Table of elastic constant C33, Debye temperature, elastic constant C44 and Poisson's ratio: crystals that contain magnesium

This table covers 7 crystals that contain magnesium. Their elastic constant C33, Debye temperature, elastic constant C44 and Poisson's ratio come from r2SCAN+D3(BJ) calculations run in the unnamed code.

| crystal | structure | C33 (GPa) | elastic Debye temperature (K) | C44 (GPa) | Poisson's ratio |
|---|---|---|---|---|---|
| Mg2HfSiO6 | R3 | 247.5 | 645.90 | 94.23 | 0.251 |
| MgGeO3 | R-3 | 320.1 | 732.01 | 95.73 | 0.259 |
| Mg2TiSiO6 | R3 | 317.8 | 839.43 | 98.85 | 0.263 |
| MgGeN2 | P3m1 | 298.5 | 619.20 | 60.22 | 0.273 |
| MgTiO3 | R-3 | 288.2 | 762.46 | 89.49 | 0.274 |
| MgSnO3 | R-3 | 251.1 | 579.83 | 79.71 | 0.275 |
| Mg4Hg2Te3Se3 | P3m1 | 69.9 | 172.04 | 11.58 | 0.366 |

In most pairs, the crystal with the higher Poisson's ratio has the lower elastic constant C44. Compare Mg2TiSiO6 with Mg2HfSiO6: the Poisson's ratio is 0.263 against 0.251, while the elastic constant C44 is 98.85 GPa against 94.23 GPa, so Mg2TiSiO6 has the higher elastic constant C44 despite the higher Poisson's ratio.